**Computed density of states near the Fermi level, outward shift of the neighbours and maximum shift of a host atom for carbon vacancies in crystals that contain carbon**

Each row of the table is one of 12 carbon vacancies in crystals that contain carbon, and the columns give the density of states near the Fermi level, outward shift of the neighbours and maximum shift of a host atom. These values were obtained by calculation with PBE in VASP 6.6.1.

```
crystal    crystal structure                                              defect  DOS within 0.4 eV of the Fermi level (states/eV per atom)  mean outward shift of neighbours (Å)  max. shift of a host atom (Å)
SiC                     Imm2           C vacancy (site 3 of 3), cell of 29 atoms                                                       0.13                                 0.084                           0.43
TaC                     P3m1           C vacancy (site 1 of 5), cell of 29 atoms                                                       0.46                                −0.117                           0.17
NbC              zinc blende                         C vacancy, cell of 31 atoms                                                       0.54                                −0.008                           0.07
W2C                    P-31m           C vacancy (site 2 of 2), cell of 26 atoms                                                       0.51                                −0.078                           0.08
TaNb2WC2                P3m1  C vacancy (next to 3 Nb and 3 W), cell of 23 atoms                                                       0.57                                 0.007                           0.04
Si2GeC                 P-4m2                         C vacancy, cell of 31 atoms                                                       0.27                                −0.162                           0.31
YB2C2                 P4/mbm                         C vacancy, cell of 29 atoms                                                       0.18                                 0.080                           0.58
WSiC2                 P6_3mc           C vacancy (3-fold site), cell of 31 atoms                                                       0.42                                −0.108                           0.36
HfC                 P6_3/mmc                         C vacancy, cell of 31 atoms                                                       0.15                                 0.045                           0.10
Hf5Al2C3                R-3m           C vacancy (site 2 of 2), cell of 29 atoms                                                       0.36                                 0.062                           0.07
Zr2Hf2CN3               R-3m                         C vacancy, cell of 31 atoms                                                       0.30                                 0.076                           0.08
HfNbCN                  P3m1                         C vacancy, cell of 35 atoms                                                       0.28                                 0.051                           0.12
```

A crystal with a larger maximum shift of a host atom will, more often than not, have a lower density of states near the Fermi level. The trend breaks for the C vacancy in WSiC2 and the C vacancy in HfC: the C vacancy in WSiC2 has a larger maximum shift of a host atom (0.36 Å, against 0.10 Å for the C vacancy in HfC), but the density of states near the Fermi level of the C vacancy in WSiC2 is higher, at 0.42 states/eV per atom against 0.15 states/eV per atom. Group the crystals by whether they contain tungsten. The 3 that do have a mean density of states near the Fermi level of 0.50 states/eV per atom, the others one of 0.30 states/eV per atom. Scanning the density of states near the Fermi level column, you will find the largest value for the C vacancy in TaNb2WC2, at 0.57 states/eV per atom, and the smallest for the C vacancy in SiC, at 0.13 states/eV per atom.